### Computed values for crystals of space group R-3m that contain selenium: mean nearest-neighbour distance, formation energy and density

The table lists the mean nearest-neighbour distance, formation energy and density of 7 crystals of space group R-3m that contain selenium. The values were calculated with PBEsol in the unnamed code. The mean atomic mass was not computed in the calculations. It is derived from the formula.

| crystal | mean nearest-neighbour distance (Å) | formation energy (eV/atom) | density (g/cm³) | mean atomic mass (u) |
|---|---|---|---|---|
| HgPb3Se4 | 2.98 | −0.42 | 8.783 | 142 |
| CdPb6Se7 | 3.00 | −0.53 | 8.248 | 136 |
| SnPb4Se5 | 3.03 | −0.52 | 7.969 | 134 |
| Ag4Se3 | 2.70 | 0.02 | 7.907 | 95 |
| ZnCd3Se4 | 2.75 | −0.45 | 7.014 | 90 |
| KTe2Se6 | 2.71 | −0.03 | 4.255 | 85 |
| VAgSe2 | 2.62 | −0.33 | 6.948 | 79 |

- The formation energy and the mean nearest-neighbour distance tend to move in opposite directions. A higher formation energy usually goes with a smaller mean nearest-neighbour distance.
- HgPb3Se4 goes against this tendency when set beside ZnCd3Se4. Its formation energy is higher (−0.42 eV/atom against −0.45 eV/atom). Its mean nearest-neighbour distance is larger (2.98 Å against 2.75 Å).
- The table holds 3 crystals that contain lead. The mean formation energy is −0.49 eV/atom for these and −0.20 eV/atom for the rest.